The calculations covered 7 crystals that contain lead. They were done in UPET with PET-OMat-S. The table records the longitudinal speed of sound, minimum optical phonon frequency, bulk modulus and shear modulus for each.

<table>
<tr><th>crystal</th><th>longitudinal speed of sound (km/s)</th><th>min. optical phonon at Γ (cm⁻¹)</th><th>bulk modulus (GPa)</th><th>shear modulus (GPa)</th></tr>
<tr><td>CdPbAsP (Cc)</td><td>3.4</td><td>41.1</td><td>44.7</td><td>20</td></tr>
<tr><td>Ru4SiPb3 (R3)</td><td>3.6</td><td>52.0</td><td>112.9</td><td>31</td></tr>
<tr><td>Co2Sn3Pb (Fmm2)</td><td>3.8</td><td>86.4</td><td>85.2</td><td>45</td></tr>
<tr><td>Si3Ge3PbC (R3m)</td><td>4.6</td><td>53.1</td><td>73.2</td><td>29</td></tr>
<tr><td>TaFePb2O6 (P4/mmm)</td><td>5.3</td><td>−89.6</td><td>159.7</td><td>78</td></tr>
<tr><td>PbZrO3 (cubic perovskite)</td><td>5.7</td><td>−128.4</td><td>155.2</td><td>78</td></tr>
<tr><td>Ti4AlPbC2 (P-6m2)</td><td>6.3</td><td>64.7</td><td>127.0</td><td>91</td></tr>
</table>

The longitudinal speed of sound was highest for Ti4AlPbC2 (6.3 km/s) and lowest for CdPbAsP (3.4 km/s). Shear modulus and longitudinal speed of sound tended to rise together. A higher shear modulus usually came with a higher longitudinal speed of sound. Compare Ru4SiPb3 with Si3Ge3PbC. The shear modulus of Ru4SiPb3 was 31 GPa, that of Si3Ge3PbC was 29 GPa. The longitudinal speed of sound came to 3.6 km/s and 4.6 km/s. So the longitudinal speed of sound of Ru4SiPb3 was lower, against the tendency.

Some frequencies in the table were negative. By convention, these marked imaginary modes. Such modes showed that this form of the structure was not stable.